**Calculated change in volume per atom, distance to the site's neighbours and substitution energy of silicon-doped crystals**

The table below gives the change in volume per atom, distance to the site's neighbours and substitution energy of 19 silicon-doped crystals, as calculated with PBE in VASP.

| crystal | crystal structure | defect | change in volume (%) | mean distance to neighbours (Å) | substitution energy (eV) |
|---|---|---|---|---|---|
| Zn2GeSnO6 | R3 | Si-doped, cell of 40 atoms | -1.44 | 1.85 | -2.5 |
| Al3GaIn2N6 | P3m1 | Si-doped, cell of 36 atoms | -0.13 | 1.83 | 1.6 |
| Cu6As2P3Br3 | R3 | Si-doped, cell of 28 atoms | 0.72 | 2.38 | 0.3 |
| YAlInN3 | P3m1 | Si-doped, cell of 24 atoms | 10.63 | 2.63 | 4.5 |
| Sc2InN3 | P-3m1 | Si-doped, cell of 24 atoms | 6.67 | 2.50 | 5.3 |
| AlGa2AsP2 | P3m1 | Si-doped, cell of 24 atoms | 0.97 | 2.42 | 2.1 |
| B2PN | Cm | Si-doped, cell of 32 atoms | 4.62 | 1.98 | 1.9 |
| Ga4PN3 | P3m1 | Si-doped, cell of 32 atoms | -0.05 | 2.32 | 1.1 |
| AlCuS2 | I-42d | Si-doped, cell of 32 atoms | 0.45 | 2.33 | 2.9 |
| B2SbAs | R3m | Si-doped, cell of 28 atoms | -2.80 | 2.05 | -0.6 |
| ScAlO3 | R3c | Si-doped, cell of 40 atoms | -0.71 | 1.83 | 3.6 |
| ZrHfO4 | Cmmm | Si-doped, cell of 24 atoms | -4.67 | 1.88 | 4.3 |
| GaIn3P4 | R3m | Si-doped, cell of 32 atoms | 0.08 | 2.37 | 1.2 |
| AlIr | P3m1 | Si-doped, −3% biaxial strain in the (0001) plane, cell of 32 atoms | -0.20 | 2.65 | 0.6 |
| AlGa2PN2 | Cm | Si-doped, cell of 24 atoms | 2.93 | 1.94 | 0.3 |
| C | diamond | Si-doped, cell of 54 atoms | 3.03 | 1.73 | 4.3 |
| Ta3Sb | Pm-3n | Si-doped, cell of 32 atoms | -1.12 | 2.89 | -0.6 |
| Al6CoRh | P-6m2 | Si-doped, cell of 32 atoms | -0.51 | 2.38 | 0.7 |
| GaAs | zinc blende | Si-doped, cell of 32 atoms | -0.34 | 2.41 | 1.2 |

The distance to the site's neighbours and the change in volume per atom do not appear to be related in any systematic way here. A mean distance to the site's neighbours of 1.85 Å is found for the 3 crystals that contain oxygen, and one of 2.30 Å for all other crystals in the table. A similar distance to the site's neighbours, 2.63 Å for Si-doped YAlInN3 and 2.65 Å for Si-doped AlIr, is accompanied here by a distinct difference in change in volume per atom, 10.63 % as compared with -0.20 %.